**Calculated band gaps for crystals that contain lead**

For 12 crystals that contain lead, band gaps were computed with vdW-DF, using SIESTA, and are collected below. The geometries used here come from an earlier relaxation with r2SCAN. The mean atomic mass follows from the formula alone and is not an output of the runs.

| crystal | mean atomic mass (u) | band gap (eV) |
|---|---|---|
| TiPbN2 (P4/nmm) | 71 | 0.229 |
| Si14GePb (P-4m2) | 42 | 0.217 |
| SrTi2PbO6 (P4/mmm) | 49 | 1.929 |
| HfPbN2 (P4/nmm) | 103 | 0.872 |
| BaHf2PbO6 (P4/mmm) | 80 | 3.569 |
| Cs2PbI5Br (I4mm) | 132 | 0.000 |
| Si7Pb (R3m) | 50 | 0.000 |
| Pb4Bi2O (I4/mmm) | 180 | 0.000 |
| ZrPbN2 (P4/nmm) | 82 | 0.861 |
| Pb4SeS3 (Pmmm) | 125 | 0.586 |
| Ba3HfPb2O9 (P4/mmm) | 77 | 0.000 |
| CsLaPb2O6 (P4/mmm) | 78 | 0.000 |

Across these crystals, mean atomic mass and band gap do not follow each other in any evident way. As the varied element moves down its group (TiPbN2 0.229 eV, ZrPbN2 0.861 eV, HfPbN2 0.872 eV), the band gap grows at each step. The 3 crystals that contain hafnium have a mean band gap of 1.480 eV, against 0.425 eV for the rest.